The table below lists the band gap and maximum atomic spin moment of 8 crystals of space group R3, calculated with HSE06 in VASP 6.6.1. All calculations used structures that had previously been relaxed with PBE. Mean atomic masses are also listed. They follow from the formula of each crystal rather than from the calculations.

| crystal | band gap (eV) | mean atomic mass (u) | max. spin moment of an atom (μB) |
|---|---|---|---|
| CrAl3O6 | 5.362 | 22.9 | 2.9 |
| KNiP3O9 | 6.118 | 23.9 | 1.8 |
| HfTiMn2O6 | 3.576 | 43.2 | 4.6 |
| MnSnS3 | 0.000 | 54.0 | 4.4 |
| ScFeBi2O6 | 3.321 | 61.5 | 4.2 |
| La2RuBiO6 | 0.000 | 68.4 | 0.8 |
| MnSnSe3 | 0.000 | 82.1 | 4.4 |
| MnSnTe3 | 0.000 | 111.3 | 4.3 |

Comparing the columns for maximum atomic spin moment and band gap reveals no consistent trend. The crystals HfTiMn2O6 and La2RuBiO6 mark the two ends of the range in maximum atomic spin moment, with 4.6 μB and 0.8 μB, respectively.